# Minimum direct gaps across crystals of space group R32

This section reports the minimum direct gaps of 8 crystals of space group R32. The values were computed at the LDA level using SIESTA 5.4.2. Structural relaxation preceded these calculations and was done with PBE. The column of mean atomic masses is derived from the formula, not from the calculations.

| crystal | minimum direct gap (eV) | mean atomic mass (u) |
|---|---|---|
| KBe2BO3F2 | 5.84 | 17.1 |
| KBe2BCl2O3 | 5.38 | 20.8 |
| MgSiO3 | 5.05 | 20.1 |
| KBe2BH2O3 | 4.75 | 13.1 |
| ScGaO3 | 3.57 | 32.5 |
| SrGeO3 | 1.39 | 41.6 |
| SrZrFe2O6 | 0.73 | 38.7 |
| CaZrFe2O6 | 0.61 | 33.9 |

The minimum direct gap ranges from 0.61 eV for CaZrFe2O6 to 5.84 eV for KBe2BO3F2. The table shows a tendency for the minimum direct gap to decrease as the mean atomic mass increases. KBe2BCl2O3 and KBe2BH2O3 run against this tendency. KBe2BCl2O3 has the higher mean atomic mass (20.8 u against 13.1 u), yet its minimum direct gap is larger (5.38 eV against 4.75 eV). The tendency is broken once more by SrGeO3 in comparison with CaZrFe2O6. Of the two, SrGeO3 shows the higher mean atomic mass, 41.6 u as opposed to 33.9 u. Its minimum direct gap of 1.39 eV is larger than that of CaZrFe2O6, which is 0.61 eV. The 3 crystals that contain potassium have a mean minimum direct gap of 5.32 eV. For the others, the mean is 2.27 eV.